## Elastic constant C33, density and formation energy for a set of crystals that contain hafnium

Using UPET 0.3.1 with PET-OMat-S, I obtained elastic constant C33, density and formation energy for 13 crystals that contain hafnium. These are listed in the table.

```
crystal            C33 (GPa)  density (g/cm³)  formation energy (eV/atom)
HfSiGe2 (P-4m2)        118.7             5.83                       0.357
HfNb2C (P6_3/mmc)      270.7             9.56                      −0.310
HfTa4W2C7 (R3m)        519.4            14.38                      −0.456
MgHfAs2 (I-42d)         68.3             5.23                      −0.490
Zr3HfAl2C2 (P3m1)      237.5             6.39                      −0.712
HfTiSi (P4/nmm)        260.0             8.15                      −0.719
Hf2TiC3 (I4/mmm)       483.3            10.31                      −0.913
Hf5Se4 (I4/m)          157.5            10.46                      −0.946
HfNbCN (I4_1md)        473.2            10.57                      −1.122
CaHfPN (R3m)           212.8             6.57                      −1.310
ZrHfCrN3 (P3m1)        287.6             9.32                      −1.354
Hf4NbCrN6 (P-3m1)      351.6            11.81                      −1.448
ZrHf4NbN6 (P3m1)       376.8            11.68                      −1.680
```

In most cases I see a higher elastic constant C33 go along with a higher density. An exception is Hf5Se4: its density (10.46 g/cm³) is higher than that of HfTiSi (8.15 g/cm³), yet its elastic constant C33 (157.5 GPa) is lower than that of HfTiSi (260.0 GPa). Comparing Hf4NbCrN6 with Hf2TiC3 gives another exception. Hf4NbCrN6 has the higher density, 11.81 g/cm³ compared with 10.31 g/cm³. Its elastic constant C33, however, is lower, with 351.6 GPa for Hf4NbCrN6 and 483.3 GPa for Hf2TiC3. The highest elastic constant C33 in the table belongs to HfTa4W2C7 (519.4 GPa), the lowest to MgHfAs2 (68.3 GPa). Averaged over the 5 crystals that contain carbon, the elastic constant C33 is 396.8 GPa, against 229.2 GPa for the remaining ones. With densities of 10.46 g/cm³ and 10.57 g/cm³, Hf5Se4 and HfNbCN are nearly alike in this respect, but not in elastic constant C33, which is 157.5 GPa and 473.2 GPa.